Calculated shear modulus, density and minimum optical phonon frequency of crystals that contain carbon

For this numerical experiment the shear modulus, density and minimum optical phonon frequency of 12 crystals that contain carbon were calculated with PET-OMAD-S, using UPET 0.3.1, and the results are collected in the following table.

| crystal | structure | shear modulus (GPa) | density (g/cm³) | min. optical phonon at Γ (cm⁻¹) |
|---|---|---|---|---|
| NbSnC2 | P-3m1 | 61.2 | 6.79 | −147.70 |
| Zr4P4C | I4/mmm | 16.9 | 3.92 | 28.43 |
| TaNb2WC2 | P3m1 | 85.5 | 11.91 | 47.45 |
| Ge2SnC | P-6m2 | 53.5 | 5.97 | 49.07 |
| Si7C | Amm2 | 59.4 | 2.51 | 66.09 |
| LiCuB2C2 | Imm2 | 79.0 | 3.96 | 75.53 |
| SiSnC | Cm | 36.2 | 5.30 | 79.03 |
| Hf3TiC4 | Pmmm | 162.3 | 11.19 | 131.98 |
| Zr2NbC2N | P-3m1 | 153.6 | 7.34 | 144.27 |
| W2SiC | P-6m2 | 158.5 | 13.71 | 149.24 |
| TaMoCN | R3m | 116.1 | 11.93 | 156.13 |
| Mg3B5C | Amm2 | 137.9 | 2.83 | 214.16 |

The minimum optical phonon frequency spans a range from −147.70 cm⁻¹ for NbSnC2 up to 214.16 cm⁻¹ for Mg3B5C. A general tendency emerges from the data, in that a higher shear modulus is usually found in crystals with a higher minimum optical phonon frequency. An exception to the trend appears when SiSnC is compared with TaNb2WC2. The minimum optical phonon frequency of SiSnC, 79.03 cm⁻¹, is higher than that of TaNb2WC2, 47.45 cm⁻¹, and still its shear modulus is lower, 36.2 GPa against 85.5 GPa.

In the table of phonon frequencies that follows, a negative entry stands for an imaginary frequency. Where such a value occurs, the structure is not stable in the form in which it was computed.